# Calculated bulk modulus, shear modulus and volume per atom for crystals that contain oxygen

Using MACE with MACE-MPA-0, the bulk modulus, shear modulus and volume per atom were calculated for 10 crystals that contain oxygen. The table below shows what came out.

| crystal | structure | bulk modulus (GPa) | shear modulus (GPa) | volume per atom (Å³) |
|---|---|---|---|---|
| Ba2Li2Mg2O5 | P-3m1 | 86 | 32.36 | 13.4 |
| Ca3Ti2SnO9 | Amm2 | 96 | 32.58 | 15.4 |
| Ca4BiPO | I4mm | 46 | 32.81 | 25.1 |
| SrCu3O4 | P4/mmm | 77 | 33.45 | 13.8 |
| Ti3Cd2O8 | R-3m | 135 | 46.89 | 13.3 |
| CdCoO2 | Pmmm | 133 | 52.69 | 12.2 |
| TaNbO4 | Pmmm | 230 | 74.58 | 12.1 |
| LuScZr2O7 | Imma | 164 | 80.19 | 12.7 |
| MnGeO4 | Cmmm | 181 | 107.90 | 9.7 |
| Re3MoO12 | P4/mmm | 211 | 109.79 | 13.8 |

Among these crystals, the volume per atom is largest for Ca4BiPO, where it reaches 25.1 Å³. It is smallest for MnGeO4, at 9.7 Å³. In this table, a higher bulk modulus mostly comes with a smaller volume per atom. We should read this as a tendency, since not every pair of crystals follows it. We can see an exception when we compare Re3MoO12 with CdCoO2. Re3MoO12 has the higher bulk modulus (211 GPa against 133 GPa), and yet its volume per atom of 13.8 Å³ is larger than the 12.2 Å³ of CdCoO2.